Crystals that contain selenium: minimum optical phonon frequency, Debye temperature and band gap

The table lists the minimum optical phonon frequency, Debye temperature and band gap of 9 crystals that contain selenium, calculated with rev-vdW-DF2 in CP2K.

```
crystal   structure  min. optical phonon at Γ (cm⁻¹)  elastic Debye temperature (K)  band gap (eV)
BaSe3          Cmcm                            43.46                          137.4           0.00
Hg5Te4Se     I4/mmm                            20.58                          156.4           0.00
Ga2Te2Se       R-3m                           -86.58                          159.1           0.00
Cd2SeS        P-4m2                            43.13                          188.0           0.57
Cd5Te4Se     I4/mmm                            25.81                          198.3           0.00
GeSnTeSe        R3m                            62.88                          210.4           0.40
Sn5Te4Se     I4/mmm                           -62.53                          220.3           0.00
BaSe3        P4/mbm                           -82.85                          239.6           0.79
Zn2SeS        P-4m2                            60.25                          297.3           1.32
```

- In most cases, a larger band gap goes with a higher Debye temperature.
- Cd2SeS and Sn5Te4Se run against this tendency: Cd2SeS has the larger band gap (0.57 eV against 0.00 eV), yet its Debye temperature is lower (188.0 K against 220.3 K).
- The highest Debye temperature in the table belongs to Zn2SeS, at 297.3 K. The lowest Debye temperature belongs to BaSe3 (Cmcm), at 137.4 K.

The phonon frequencies are tabulated with imaginary values given as negative numbers. Any negative entry therefore marks the structure as not stable in this form.